# Maximum shift of a host atom and outward shift of the neighbours for a set of silicon vacancies

Calculations with PET-OMat-S in UPET give the maximum shift of a host atom and outward shift of the neighbours for each of the 10 silicon vacancies in the table.

| crystal | crystal structure | defect | max. shift of a host atom (Å) | mean outward shift of neighbours (Å) |
|---|---|---|---|---|
| Si7Sn | Pm | Si vacancy (site 5 of 14), cell of 31 atoms | 2.203 | -0.4 |
| WSi2 | I4/mmm | Si vacancy, cell of 26 atoms | 0.107 | 0.0 |
| Si5SnC6 | P3m1 | Si vacancy (site 2 of 5), cell of 35 atoms | 0.373 | 0.3 |
| Si10GeC | Cm | Si vacancy (site 8 of 10), cell of 47 atoms | 1.516 | -0.5 |
| CoSi | P2_13 | Si vacancy, cell of 31 atoms | 0.092 | 0.0 |
| PdPtSi2 | P2_1/m | Si vacancy (site 1 of 2), cell of 31 atoms | 0.149 | 0.0 |
| Si5Ge3Sn2 | Cm | Si vacancy (site 1 of 5), cell of 29 atoms | 2.061 | -0.4 |
| Si7Ge5 | Cm | Si vacancy (site 4 of 7), cell of 23 atoms | 0.365 | -0.1 |
| SiGe | Imm2 | Si vacancy (site 4 of 5), cell of 29 atoms | 0.264 | -0.2 |
| Si | R-3 | Si vacancy (site 1 of 2), −1% biaxial strain in the (0001) plane, cell of 31 atoms | 1.187 | -0.4 |

The largest outward shift of the neighbours belongs to the Si vacancy in Si5SnC6, at 0.3 Å. The smallest outward shift of the neighbours belongs to the Si vacancy in Si10GeC, at -0.5 Å. On the whole, the maximum shift of a host atom and the outward shift of the neighbours move in opposite directions: where the maximum shift of a host atom is larger, the outward shift of the neighbours is mostly smaller. Not every pair follows the tendency. The Si vacancy in Si7Sn has the larger maximum shift of a host atom (2.203 Å, compared with 1.516 Å for the Si vacancy in Si10GeC), yet its outward shift of the neighbours is larger (-0.4 Å, compared with -0.5 Å).